Minimum direct gap, mean nearest-neighbour distance and electron affinity in a set of films that contain nitrogen

For 15 films that contain nitrogen we calculated the minimum direct gap, mean nearest-neighbour distance and electron affinity with PBE, using SIESTA 5.4.2, and the results are collected in the following table.

```
crystal          crystal structure                    film  minimum direct gap (eV)  mean nearest-neighbour distance (Å)  electron affinity (eV)
La2Si3N4O3(100)            P-42_1m                   3.9 Å                     2.76                               1.8186                     1.7
GaInN2(11-20)                    –  7 Å, Ga at the surface                     0.99                               1.9646                     4.8
Y2ScGaN4(11-20)                  –  8 Å, Ga at the surface                     1.33                               2.0642                     1.9
ScN(001)                 rock salt                   6.8 Å                     0.16                               2.2049                     3.1
YScN2(11-20)                     –  8 Å, Sc at the surface                     1.38                               2.1500                     1.3
Si3N4(0001)                 P6_3/m                   5.8 Å                     2.11                               1.6826                     4.0
GaN(10-10)                wurtzite                   5.5 Å                     1.97                               1.8744                     3.9
AlN(110)                 rock salt                   5.7 Å                     0.71                               1.9241                     3.8
Al2B2PN3(010)                   Cm                   6.7 Å                     1.64                               1.6170                     3.2
Ga2AsN(11-20)                 P3m1                   3.6 Å                     2.05                               2.0189                     3.1
BN(110)                zinc blende                   6.4 Å                     2.54                               1.5206                     4.4
InAlN2(11-20)                    –  7 Å, Al at the surface                     1.19                               1.9158                     4.4
Y2ScAlN4(11-20)                  –  8 Å, Al at the surface                     1.60                               2.0200                     1.6
InN(110)               zinc blende                  14.1 Å                     0.35                               2.1743                     4.8
ScInN2(11-20)                    –  7 Å, Sc at the surface                     1.49                               2.0695                     2.1
```

The mean nearest-neighbour distance spans from 1.5206 Å for BN(110) to 2.2049 Å for ScN(001). On the whole, the minimum direct gap goes down as the mean nearest-neighbour distance goes up: where the mean nearest-neighbour distance is larger, the minimum direct gap tends to be smaller. ScInN2(11-20) and AlN(110) go against this. Although ScInN2(11-20) has the larger mean nearest-neighbour distance of the two, 2.0695 Å against 1.9241 Å, its minimum direct gap is larger, 1.49 eV against 0.71 eV.